**Crystals that contain tin: formation energy, density and mean nearest-neighbour distance**

For 10 crystals that contain tin, the table lists formation energy, density and mean nearest-neighbour distance as calculated at the PBEsol level in VASP 6.6.1. Unlike the other columns, the mean atomic mass is fixed by the formula.

| crystal | structure | mean atomic mass (u) | formation energy (eV/atom) | density (g/cm³) | mean nearest-neighbour distance (Å) |
|---|---|---|---|---|---|
| HgSnPb2 | Cm | 183 | 0.00 | 11.065 | 3.20 |
| GeSnSeS | Amm2 | 76 | -0.30 | 5.457 | 2.67 |
| InCoSn2 | P-6m2 | 103 | 0.00 | 7.876 | 2.64 |
| Ni3Sn | Pmmn | 74 | -0.23 | 9.853 | 2.52 |
| La2SnS2N2 | P-6m2 | 70 | -0.87 | 5.784 | 2.49 |
| Zr2TiSnS8 | C2/m | 50 | -1.17 | 3.812 | 2.49 |
| Ba2Sr2Zr2SnPbO12 | P-4m2 | 58 | -2.73 | 6.616 | 2.23 |
| BaCaHfSnO6 | I-4 | 57 | -2.89 | 7.051 | 2.17 |
| Mg2SnSe2O2 | Cm | 51 | -1.40 | 3.977 | 2.12 |
| Sc2SnO5 | Cmcm | 36 | -2.92 | 4.483 | 2.03 |

Where the mean atomic mass is higher, the density tends to be higher too. GeSnSeS goes against this. Its mean atomic mass is higher than that of BaCaHfSnO6 (76 u against 57 u), yet its density is lower (5.457 g/cm³ against 7.051 g/cm³). Density depends only on the mean atomic mass and the volume per atom. GeSnSeS has the heavier atoms, but each takes up 23.00 Å³ against 13.44 Å³ in BaCaHfSnO6, and that is enough to make GeSnSeS the less dense crystal. I find a mean density of 5.018 g/cm³ for the 3 crystals that contain sulfur and of 7.274 g/cm³ for the remainder.